**Table of mean nearest-neighbour distance and longitudinal speed of sound for crystals that contain titanium**

For 7 crystals that contain titanium, this entry gives mean nearest-neighbour distance and longitudinal speed of sound as obtained from SevenNet-0 calculations in SevenNet. Mean atomic masses in the table come directly from the formulas, not from the calculations.

| crystal | structure | mean atomic mass (u) | mean nearest-neighbour distance (Å) | longitudinal speed of sound (km/s) |
|---|---|---|---|---|
| TiAl2O5 | Cmcm | 22.73 | 1.861 | 9.01 |
| MgHfTiO5 | Amm2 | 41.33 | 1.968 | 6.47 |
| Hf2TiSnO8 | P2 | 54.30 | 1.995 | 6.07 |
| TiTaC2 | P4/mmm | 63.21 | 2.195 | 6.85 |
| TiTa4WC6 | C2/m | 85.63 | 2.210 | 5.88 |
| TiZn2Co | P4/mmm | 59.39 | 2.542 | 5.28 |
| TiTaMo2 | Imm2 | 105.18 | 2.746 | 4.93 |

In this set the longitudinal speed of sound is highest for TiAl2O5 (9.01 km/s) and lowest for TiTaMo2 (4.93 km/s). In most cases, a crystal whose longitudinal speed of sound is higher has a smaller mean nearest-neighbour distance. Against the trend, TiTaC2 combines a higher longitudinal speed of sound than MgHfTiO5 (6.85 km/s versus 6.47 km/s) with a larger mean nearest-neighbour distance (2.195 Å versus 1.968 Å). Among the 3 crystals that contain oxygen, the longitudinal speed of sound averages 7.18 km/s. The remaining crystals average 5.73 km/s.